For 11 crystals of four elements, the shear modulus and volume per atom given here come from PET-MAD-S 1.6 calculations run in UPET 0.3.1. The formula alone fixes the mean atomic mass, so this column is not a computed result. Calculations of this kind do not show whether all of these crystals can be made. Some of them exist only on paper.

```
crystal              mean atomic mass (u)  shear modulus (GPa)  volume per atom (Å³)
HfSi4GeN8 (P1)                         34                   93                  10.7
Ca2Au3PdSi4 (C222)                     89                   39                  18.5
Cs2LiAsBr6 (P4/mmm)                    83                   11                  32.4
Co2PdPbO4 (P2/m)                       62                   71                  11.4
In2Ag2Te3Se (Amm2)                    113                    9                  32.6
AgAu3PtIr (P4mm)                      181                   33                  16.6
PtSnTe2S2 (Cm)                        106                   20                  26.9
Zn5CdTe3Se3 (P31m)                     88                   23                  26.6
Al2Ga2B3As7 (I-4m2)                    54                   62                  18.7
AlGa3PN3 (Cm)                          39                   85                  13.1
AgRu5WMo (Amm2)                       112                  115                  14.3
```

The shear modulus ranges from 9 GPa for In2Ag2Te3Se to 115 GPa for AgRu5WMo. Where the shear modulus is higher, the volume per atom is mostly smaller. Al2Ga2B3As7 and AgAu3PtIr go against this tendency: Al2Ga2B3As7 has the higher shear modulus (62 GPa against 33 GPa), yet its volume per atom is larger (18.7 Å³ against 16.6 Å³).